### Crystals of space group I-4m2 that contain arsenic: density and volume per atom

Each row gives one of 13 crystals of space group I-4m2 that contain arsenic. The columns hold the density and volume per atom, as calculated with PBEsol in Quantum ESPRESSO.

| crystal | density (g/cm³) | volume per atom (Å³) |
|---|---|---|
| Ga3As2N | 5.6 | 18.3 |
| AlGa2Sb2As | 6.3 | 21.3 |
| ZrAsN2Cl | 4.7 | 16.3 |
| Al3As2N | 3.8 | 17.7 |
| SrNiCuAs2 | 6.8 | 17.6 |
| Al2GaAsN2 | 4.4 | 14.1 |
| Al7SbAs6 | 3.8 | 23.7 |
| In3As2N | 6.1 | 23.2 |
| Ga2InAs3 | 5.4 | 24.5 |
| Al2Ga2InAs5 | 4.8 | 23.8 |
| AlIn2Sb2As | 5.2 | 30.5 |
| Al4GaSb2As3 | 4.3 | 25.1 |
| B7As2N5 | 4.5 | 7.8 |

Along Al3As2N 3.8 g/cm³, Ga3As2N 5.6 g/cm³, In3As2N 6.1 g/cm³, only one element changes, each time to the next one down its group. The density grows with each step. These data show no clear trend of volume per atom with density. Density is mean atomic mass over volume per atom. In units of u and Å³, the factor 1.6605 converts the ratio to g/cm³. The mean density is 4.7 g/cm³ for the 7 crystals that contain aluminium. It is 5.5 g/cm³ for the remaining ones.